For 9 crystals that contain strontium, density, volume per atom, band gap and maximum zone-centre phonon frequency without LO shift were calculated with PBEsol in the unnamed plane-wave code and are tabulated below. Measured band gaps are usually larger than those calculated with PBEsol.

| crystal | structure | density (g/cm³) | volume per atom (Å³) | band gap (eV) | max. phonon at Γ, no LO shift (cm⁻¹) |
|---|---|---|---|---|---|
| Sr2N | R-3m | 3.665 | 28.581 | 0.00 | 359 |
| SrAlGe | P-6m2 | 4.199 | 24.682 | 0.00 | 356 |
| Sr2NiCuP2 | P-6m2 | 5.056 | 19.676 | 0.00 | 311 |
| SrAgBiSe3 | P2_1/m | 6.706 | 26.470 | 0.85 | 161 |
| SrMnSO6 | P312 | 4.312 | 11.579 | 0.85 | 756 |
| Sr2MgB2S6 | C2/m | 3.047 | 20.484 | 1.50 | 862 |
| Sr2ZrTiO6 | Amm2 | 5.183 | 13.146 | 2.84 | 768 |
| BaSrZr2O6 | Amm2 | 5.817 | 14.369 | 3.26 | 752 |
| Sr2Nb2O7 | C2/m | 4.068 | 17.554 | 4.02 | 852 |

A mean band gap of 2.74 eV holds for the 4 crystals that contain oxygen, compared with 0.47 eV for the others. Where the band gap is larger, the maximum zone-centre phonon frequency without LO shift is usually higher too. SrAgBiSe3 and Sr2N run against this trend. The band gap of SrAgBiSe3 is larger (0.85 eV against 0.00 eV), but its maximum zone-centre phonon frequency without LO shift is lower (161 cm⁻¹ against 359 cm⁻¹).